## Mean nearest-neighbour distance and formation energy for a set of crystals of space group Pmm2

Calculations with PBE in the unnamed code were carried out for 15 crystals of space group Pmm2. The table gives the resulting mean nearest-neighbour distance and formation energy.

| crystal | mean nearest-neighbour distance (Å) | formation energy (eV/atom) |
|---|---|---|
| ScTi2V | 2.80 | 0.164 |
| In4Ni6AuPd | 2.57 | −0.056 |
| Hf3TiS8 | 2.43 | −1.402 |
| Co5Ru3Si2Ge2 | 2.38 | −0.124 |
| ZrNbCN | 2.26 | −0.644 |
| TiCo2RuSi8 | 2.32 | −0.352 |
| In2CuAg4Au | 2.89 | −0.041 |
| In4Ni6CuPd | 2.53 | −0.026 |
| In4Ni6AgPd | 2.57 | −0.017 |
| SnPb7 | 3.02 | 0.228 |
| Ba2SrTi3O9 | 2.08 | −3.113 |
| Zr2HfNbO8 | 2.07 | −3.109 |
| BaSrHf2O6 | 2.24 | −3.309 |
| Zn3Ag3Pb2 | 2.82 | 0.068 |
| PtIr2RuSi8 | 2.45 | −0.440 |

A larger mean nearest-neighbour distance generally goes together with a higher formation energy in this table. Hf3TiS8 and TiCo2RuSi8 run against this tendency. Hf3TiS8 has the larger mean nearest-neighbour distance of the two (2.43 Å against 2.32 Å), yet its formation energy is lower (−1.402 eV/atom against −0.352 eV/atom).